**Point defects in crystals that contain lithium: density of states near the Fermi level, defect formation energy and outward shift of the neighbours**

In this section we compare 11 point defects in crystals that contain lithium. With PBE in the unnamed code, we calculate their density of states near the Fermi level, defect formation energy and outward shift of the neighbours, which the table lists.

<table>
<tr><th>crystal</th><th>crystal structure</th><th>defect</th><th>DOS within 0.4 eV of the Fermi level (states/eV per atom)</th><th>defect formation energy (eV)</th><th>mean outward shift of neighbours (Å)</th></tr>
<tr><td>Li2In2Ag</td><td>R3m</td><td>Li-on-In antisite (next to 4 Ag, 3 In and 7 Li), cell of 35 atoms</td><td>0.25</td><td>-0.4</td><td>-0.1</td></tr>
<tr><td>LiAg</td><td>P3m1</td><td>Ag vacancy (site 2 of 2), cell of 35 atoms</td><td>0.34</td><td>0.9</td><td>0.0</td></tr>
<tr><td>Li3Al2Pd3</td><td>Pmm2</td><td>Li-on-Al antisite (site 2 of 2), cell of 32 atoms</td><td>0.39</td><td>0.5</td><td>0.0</td></tr>
<tr><td>Li4CuAgBi2</td><td>R3m</td><td>Li-on-Ag antisite, cell of 32 atoms</td><td>0.09</td><td>-0.7</td><td>0.0</td></tr>
<tr><td>LiCo2O4</td><td>P2/m</td><td>Co vacancy (site 1 of 2), cell of 27 atoms</td><td>0.51</td><td>3.6</td><td>0.2</td></tr>
<tr><td>Li2Mg</td><td>Cmcm</td><td>Li-on-Mg antisite, cell of 36 atoms</td><td>0.49</td><td>0.0</td><td>0.0</td></tr>
<tr><td>LiZr4CuS8</td><td>F-43m</td><td>Cu-on-S antisite (next to 1 Li and 3 Zr), cell of 28 atoms</td><td>0.43</td><td>3.9</td><td>0.5</td></tr>
<tr><td>Li2MgZnAg4</td><td>R-3m</td><td>Li-on-Mg antisite, cell of 32 atoms</td><td>0.31</td><td>0.1</td><td>0.0</td></tr>
<tr><td>Li7Pb2</td><td>Cmmm</td><td>Li-on-Pb antisite (next to 13 Li and 1 Pb), cell of 36 atoms</td><td>0.24</td><td>1.6</td><td>0.1</td></tr>
<tr><td>LiZrNbCu</td><td>Pmm2</td><td>Zr-on-Li antisite (next to 2 Cu, 2 Li, 6 Nb and 1 Zr), cell of 32 atoms</td><td>0.87</td><td>0.3</td><td>0.1</td></tr>
<tr><td>LiRh2Si2</td><td>P4/mbm</td><td>Li-on-Si antisite, cell of 30 atoms</td><td>0.25</td><td>-0.2</td><td>0.0</td></tr>
</table>

The defect formation energy ranges from -0.7 eV for the Li-on-Ag antisite in Li4CuAgBi2 up to 3.9 eV for the Cu-on-S antisite in LiZr4CuS8. The outward shift of the neighbours and the defect formation energy mostly rise together: a larger outward shift of the neighbours usually comes with a higher defect formation energy. The Zr-on-Li antisite in LiZrNbCu does not follow this trend. Its outward shift of the neighbours is larger than that of the Ag vacancy in LiAg (0.1 Å against 0.0 Å), but its defect formation energy is lower (0.3 eV against 0.9 eV). These energies describe neutral defects, with atoms exchanged with the pure elements.